### Results for point defects in crystals that contain zirconium: maximum atomic spin moment and maximum gap near the Fermi level

The following 12 point defects in crystals that contain zirconium were calculated with LDA. The program was VASP. The table shows their maximum atomic spin moment and maximum gap near the Fermi level.

```
crystal     crystal structure                                                              defect  max. spin moment of an atom (μB)  max. gap near the Fermi level (eV)
ZrS2                        –                                  S vacancy, sheet, cell of 35 atoms                             0.000                                1.15
Ba3ZrHf2O9             P4/mmm                                           V-doped, cell of 30 atoms                             0.864                                1.50
ZrHf2TiO8               P-4m2                                           N-doped, cell of 24 atoms                             0.418                                1.56
Zr2SiGeO8                 I-4                                           V-doped, cell of 24 atoms                             0.944                                1.67
ZrTiPb2O6                P4mm                          O vacancy (next to 1 Ti), cell of 29 atoms                             0.028                                1.77
ZrHfO4                  P-4m2                                                             12.5% N                             0.486                                1.80
ZrHfTi2O8                  Pm                                                             6.25% N                             0.460                                1.82
Sr3ZrTi2O9              P-3m1                                        Ti vacancy, cell of 29 atoms                             0.472                                2.14
Zr3HfO8                  Pmm2                                           N-doped, cell of 24 atoms                             0.416                                2.77
ZrGeO4                  I-4m2                                          Sc-doped, cell of 30 atoms                             0.117                                3.25
ZrO2                 P4_2/nmc                                        Zr vacancy, cell of 23 atoms                             0.494                                3.43
CaZrO3                   P3m1  Sc-doped, +2% biaxial strain in the (0001) plane, cell of 30 atoms                             0.090                                3.45
```

Knowing the maximum gap near the Fermi level of a crystal in this table does not tell us much about its maximum atomic spin moment. The maximum atomic spin moment reaches its maximum for V-doped Zr2SiGeO8 and its minimum for the S vacancy in ZrS2. The two values are 0.944 μB and 0.000 μB.